Here we compare 7 crystals of space group P6/mmm by their basal-plane Drude plasma energy, c-axis product of resistivity and mean free path, Fermi velocity and density of states near the Fermi level. The values are not measured but calculated, with LDA in VASP.

```
crystal  basal-plane Drude plasma energy (eV)  c-axis product of resistivity and mean free path (×10⁻¹⁶ Ω m²)  mean Fermi velocity (×10⁵ m/s)  DOS within 0.2 eV of the Fermi level (states/eV per atom)
LaCu2                                     5.8                                                            15.3                            5.50                                                       0.59
Ti                                        3.6                                                            12.7                            2.41                                                       0.98
MgB2                                      7.3                                                            10.4                            8.49                                                       0.23
VB2                                       5.9                                                             6.2                            5.07                                                       0.39
TaB2                                      9.2                                                             5.6                            9.07                                                       0.32
TaP2                                      9.1                                                             4.3                            7.06                                                       0.63
TaC2                                     10.3                                                             4.1                            7.96                                                       0.45
```

Of all the crystals listed, LaCu2 has the largest c-axis product of resistivity and mean free path (15.3 ×10⁻¹⁶ Ω m²) and TaC2 the smallest (4.1 ×10⁻¹⁶ Ω m²). As a rule, though not always, the crystals whose c-axis product of resistivity and mean free path is larger are those whose basal-plane Drude plasma energy is lower.

The tendency has exceptions. One is LaCu2, which has a larger c-axis product of resistivity and mean free path than Ti (15.3 ×10⁻¹⁶ Ω m² against 12.7 ×10⁻¹⁶ Ω m²) but a basal-plane Drude plasma energy of 5.8 eV, higher than the 3.6 eV of Ti. Dividing the table into the 3 crystals that contain tantalum and those that do not gives mean c-axis product of resistivity and mean free path values of 4.7 ×10⁻¹⁶ Ω m² and 11.2 ×10⁻¹⁶ Ω m² respectively.